## Calculated net spin moments per atom for crystals of four elements

The net spin moments per atom of 15 crystals of four elements, calculated at the PBEsol level with VASP, are listed in the table. Prior to these calculations, all structures were relaxed with PBE. The mean atomic mass column is determined by the formula of each crystal, not by the calculations.

```
crystal	mean atomic mass (u)	net moment per atom (μB)
MnFeCoPd (Amm2)	69	2.2
MnFe2Co7Pt2 (Pmm2)	81	1.7
Mn2GaTlCo4 (R-3m)	77	1.1
Mn3Ni3GeP2 (P-6)	53	0.9
MnCrAlSb (P2_1)	64	0.8
HfNbCrN3 (I4mm)	61	0.4
TaV2MoS6 (R3)	57	0.3
HfCrMoN3 (I4mm)	61	0.3
Ti2TaVO8 (P1)	38	0.2
K4CrPtF12 (R-3m)	35	0.1
MnZnAl9Mo (P-6m2)	38	0.1
TiVW2O10 (Pmm2)	45	0.0
MgMnSeO (Cm)	44	0.0
TiCrMo2N4 (P2/m)	43	0.0
ZnCrSeS (Cm)	57	0.0
```

- For the 3 crystals that contain cobalt, the net spin moment per atom averages 1.7 μB, against 0.3 μB for all other entries.
- Crystals with a larger net spin moment per atom tend to show a higher mean atomic mass as well.
- This tendency is not followed by Ti2TaVO8 and ZnCrSeS. Although the net spin moment per atom of Ti2TaVO8 is larger (0.2 μB against 0.0 μB), its mean atomic mass of 38 u is lower than the 57 u of ZnCrSeS.